Here are calculated values for 10 crystals of space group Cm, covering volume per atom and formation energy, obtained with optB88-vdW using CP2K 2026.2.

```
crystal      volume per atom (Å³)  formation energy (eV/atom)
Ge7Pb3                      29.72                      0.1548
Si4Ge5Sn                    23.63                      0.0711
Ge7Sn3                      27.92                      0.0537
Al3GaIn2As6                 25.60                     -0.4162
HfPt2TeSe5                  24.84                     -0.6440
HfSn3Se4S4                  25.45                     -0.6657
ZrSiGeN4                    11.44                     -0.7514
HfWSe4                      23.24                     -0.8059
TiSiGeN4                    10.08                     -0.8415
HfSiGeN4                    11.09                     -0.8672
```

There is a general tendency for the volume per atom to be larger where the formation energy is higher, with some exceptions. One pair that goes against the trend is Si4Ge5Sn and Al3GaIn2As6. The formation energy is 0.0711 eV/atom for Si4Ge5Sn and -0.4162 eV/atom for Al3GaIn2As6, while the volume per atom is 23.63 Å³ and 25.60 Å³, so the volume per atom of Si4Ge5Sn is smaller despite its higher formation energy. Looking at the volume per atom, the extremes are Ge7Pb3 at 29.72 Å³ and TiSiGeN4 at 10.08 Å³.

Whether all of these crystals can actually be made is not something these calculations can answer, and some have so far existed only on paper.